## Crystals of space group F-43m: calculated mean nearest-neighbour distance and density

We consider 12 crystals of space group F-43m. Their mean nearest-neighbour distance and density were calculated at the r2SCAN level with the unnamed code and are listed in the table. Only the mean atomic mass is not a computed quantity here, as it is determined by the formula. These results do not indicate whether the crystals can all be made. Some of them have so far existed only on paper.

```
crystal      mean nearest-neighbour distance (Å)  density (g/cm³)  mean atomic mass (u)
Ta4FeTe4Se4                                2.549              8.2                123.53
BaSrZrHfO6                                 2.249              6.8                 59.07
TiNi4PbO8                                  1.960              6.7                 44.13
CsRbZrCl6                                  2.741              3.1                 58.03
NbTeS                                      2.592              5.6                 84.19
BaCaGaRuO6                                 2.118              6.1                 44.42
TaW2Mo                                     2.763             16.5                161.15
TiNi4SnO8                                  1.944              5.9                 37.81
Ga8SbP7                                    2.378              4.4                 56.02
TiNi4SiO8                                  1.824              5.3                 31.34
TiNi4GeO8                                  1.876              5.7                 34.52
MgZnIn4O8                                  2.071              6.3                 48.35
```

A larger mean nearest-neighbour distance is mostly accompanied by a higher mean atomic mass in this set, though not in every case. An example that departs from the trend is CsRbZrCl6. Its mean nearest-neighbour distance of 2.741 Å lies above the 2.549 Å of Ta4FeTe4Se4, yet its mean atomic mass is lower: 58.03 u against 123.53 u.